Here are 13 crystals that contain aluminium with their effective hole mass, transverse speed of sound and band gap. The values come from PBE calculations run in VASP.

```json
[
  {"crystal": "ScAl2GaN4", "structure": "P4mm", "hole mass (mₑ)": 0.3, "transverse speed of sound (km/s)": 5.7, "band gap (eV)": 0.781},
  {"crystal": "ScAlO3", "structure": "cubic perovskite", "hole mass (mₑ)": 0.6, "transverse speed of sound (km/s)": 5.6, "band gap (eV)": 1.430},
  {"crystal": "Sc3AlGa2N6", "structure": "C2/m", "hole mass (mₑ)": 0.6, "transverse speed of sound (km/s)": 4.6, "band gap (eV)": 1.279},
  {"crystal": "ZnAl4CdO8", "structure": "F-43m", "hole mass (mₑ)": 0.9, "transverse speed of sound (km/s)": 4.1, "band gap (eV)": 3.109},
  {"crystal": "Al4As3P", "structure": "R3m", "hole mass (mₑ)": 0.3, "transverse speed of sound (km/s)": 3.5, "band gap (eV)": 1.425},
  {"crystal": "TaAlPb2O6", "structure": "P4/mmm", "hole mass (mₑ)": 0.5, "transverse speed of sound (km/s)": 3.3, "band gap (eV)": 1.561},
  {"crystal": "Al4SbAs3", "structure": "P-43m", "hole mass (mₑ)": 0.2, "transverse speed of sound (km/s)": 3.1, "band gap (eV)": 0.722},
  {"crystal": "Al2SbAs", "structure": "Pmn2_1", "hole mass (mₑ)": 0.3, "transverse speed of sound (km/s)": 2.9, "band gap (eV)": 0.935},
  {"crystal": "AlInS3", "structure": "R-3", "hole mass (mₑ)": 0.7, "transverse speed of sound (km/s)": 2.9, "band gap (eV)": 1.248},
  {"crystal": "Al4Sb3As", "structure": "P-43m", "hole mass (mₑ)": 0.2, "transverse speed of sound (km/s)": 2.8, "band gap (eV)": 0.721},
  {"crystal": "Al2In2SbAsP2", "structure": "Pmm2", "hole mass (mₑ)": 0.1, "transverse speed of sound (km/s)": 2.7, "band gap (eV)": 0.534},
  {"crystal": "GaAlSb2", "structure": "Pmn2_1", "hole mass (mₑ)": 0.1, "transverse speed of sound (km/s)": 2.5, "band gap (eV)": 0.437},
  {"crystal": "GaAlSb2", "structure": "P-4m2", "hole mass (mₑ)": 0.1, "transverse speed of sound (km/s)": 2.5, "band gap (eV)": 0.345}
]
```

On the whole, transverse speed of sound goes up with band gap: where the band gap is larger, the transverse speed of sound tends to be higher too. TaAlPb2O6 and ScAl2GaN4 go against this. TaAlPb2O6 has the larger band gap of the two (1.561 eV against 0.781 eV), yet its transverse speed of sound is lower: 3.3 km/s against 5.7 km/s. Splitting the table: 3 crystals contain scandium, and their mean transverse speed of sound is 5.3 km/s, against 3.0 km/s for the remaining ones. ScAlO3 and Al4As3P are close in band gap, 1.430 eV against 1.425 eV. In transverse speed of sound they sit well apart, 5.6 km/s against 3.5 km/s.